For 20 crystals of space group Cm, the density and longitudinal speed of sound were calculated with PET-OMat-S in UPET and are given below. The column for mean atomic mass is derived from the formula alone.

\begin{tabular}{lrrr}
\hline
crystal & mean atomic mass (u) & density (g/cm³) & longitudinal speed of sound (km/s) \\
\hline
Au4As5P & 119 & 8.7 & 3.2 \\
AlGa2In3Te6 & 106 & 6.1 & 3.1 \\
Ga2In2Sb3As & 101 & 5.3 & 3.7 \\
Cu3Sn2Sb2 & 96 & 7.7 & 3.4 \\
Al3Ga2InTe6 & 92 & 5.7 & 2.7 \\
Ca4I5Br3 & 86 & 3.6 & 2.3 \\
V2CrRh5 & 84 & 10.2 & 5.8 \\
Al5Ga6InSb9As3 & 83 & 4.8 & 4.3 \\
In4SbPN2 & 80 & 5.8 & 4.0 \\
Mg2Cd2TeSe3 & 80 & 4.4 & 3.7 \\
TiAlIn4As5P & 78 & 4.8 & 4.2 \\
Cu4AgRh & 77 & 9.7 & 4.5 \\
Zr2Hf2CN3 & 74 & 10.1 & 6.5 \\
Al3GaIn2SbAs5 & 73 & 4.6 & 4.6 \\
MgZn3Se4 & 67 & 4.6 & 4.3 \\
Ga5InAs2P4 & 61 & 4.5 & 5.2 \\
BeCdSeS & 58 & 4.5 & 4.7 \\
Al2Co4Si3Ge & 45 & 5.8 & 6.8 \\
Y2Sc2AlInN6 & 41 & 5.5 & 7.3 \\
Sc2Al2GaInN6 & 34 & 4.4 & 7.4 \\
\hline
\end{tabular}

Across the table, the mean atomic mass largely falls as the longitudinal speed of sound rises. Compare V2CrRh5 and MgZn3Se4: longitudinal speed of sound 5.8 km/s and 4.3 km/s, mean atomic mass 84 u and 67 u. Despite the higher longitudinal speed of sound, V2CrRh5 has the higher mean atomic mass.